We calculated the mean nearest-neighbour distance, density and formation energy of 15 crystals of space group Fmm2 with PET-OMat-S, running the calculations in UPET 0.3.1. The table gathers the results. Note the difference in origin: the mean atomic mass follows from the formula, not from the calculations.

```
crystal     mean atomic mass (u)  mean nearest-neighbour distance (Å)  density (g/cm³)  formation energy (eV/atom)
MnCoNi2B2                     42                               2.1295             7.92                     -0.2790
Co3PdB2                       51                               2.1618             8.84                     -0.1072
CoCu2SnS4                     54                               2.3033             4.55                     -0.3260
FeAg2SnS4                     65                               2.3831             4.65                     -0.2536
Ti3Co2Mo                      60                               2.5092             6.90                     -0.2302
TaNbP2                        84                               2.5446             8.68                     -0.9556
Nb3Co2Mo                      82                               2.5552             8.93                     -0.1121
Na3VSb2Cl2                    54                               2.5848             3.33                     -0.7105
Ti2V2Si3Ge                    44                               2.5902             5.10                     -0.3756
Al3CdPd2                      68                               2.6303             6.45                     -0.4455
Cs2Cu2IBr5                    92                               2.7118             4.41                     -1.0327
TaWMo                        154                               2.7392            15.33                     -0.0766
Cs4Ge3S3                      85                               2.8594             3.65                     -0.5732
Tl4Se3S                      136                               2.8729             7.57                     -0.2680
Ag12SnSb3                    111                               2.9813             9.37                      0.0056
```

Sort the rows by density and the formation energy mostly climbs along with it, so a higher density usually means a higher formation energy. TaNbP2 and FeAg2SnS4 run against this tendency. TaNbP2 has the higher density of the two (8.68 g/cm³ and 4.65 g/cm³), while its formation energy is lower (-0.9556 eV/atom and -0.2536 eV/atom). Averaged over the 3 crystals that contain molybdenum, the density is 10.39 g/cm³, compared with 6.21 g/cm³ for the remaining crystals.